The table below lists the mean nearest-neighbour distance, elastic constant C33, elastic constant C11 and elastic constant C12 of 13 crystals of space group R-3m, all calculated with rigid-ion Morse in LAMMPS.

| crystal | mean nearest-neighbour distance (Å) | C33 (GPa) | C11 (GPa) | C12 (GPa) |
|---|---|---|---|---|
| SrCa3O4 | 2.42 | 163.15 | 180 | 60.3 |
| CuScO2 | 1.92 | 518.96 | 226 | 69.2 |
| SrMgO2 | 2.29 | 211.08 | 143 | 89.8 |
| MgCoO2 | 2.12 | 304.70 | 299 | 99.8 |
| Mg3ZnO4 | 2.11 | 319.62 | 314 | 105.5 |
| AlCuO2 | 1.86 | 779.72 | 289 | 107.0 |
| Mg4Zn3O7 | 2.10 | 327.78 | 322 | 108.1 |
| Co2Ni3O5 | 2.10 | 328.79 | 325 | 108.4 |
| MgZn4O5 | 2.09 | 345.61 | 338 | 113.3 |
| Mg3ZnSn2O8 | 1.97 | 276.25 | 250 | 113.6 |
| Mg3ZnGe2O8 | 1.84 | 316.72 | 298 | 117.9 |
| Mg3ZnSi2O8 | 1.77 | 337.48 | 323 | 121.5 |
| Mg2ScAl3O8 | 1.94 | 373.80 | 307 | 141.5 |

Among these crystals, SrCa3O4 has the largest mean nearest-neighbour distance, at 2.42 Å, while Mg3ZnSi2O8 has the smallest, at 1.77 Å. A larger mean nearest-neighbour distance generally goes along with a lower elastic constant C33 in this set. Among the departures from this tendency is MgZn4O5. Its mean nearest-neighbour distance of 2.09 Å exceeds the 1.84 Å of Mg3ZnGe2O8, whereas its elastic constant C33 (345.61 GPa) is higher than the 316.72 GPa found for Mg3ZnGe2O8. The series Mg3ZnSi2O8 1.77 Å, Mg3ZnGe2O8 1.84 Å, Mg3ZnSn2O8 1.97 Å shows the mean nearest-neighbour distance rising at every step as one element descends its group.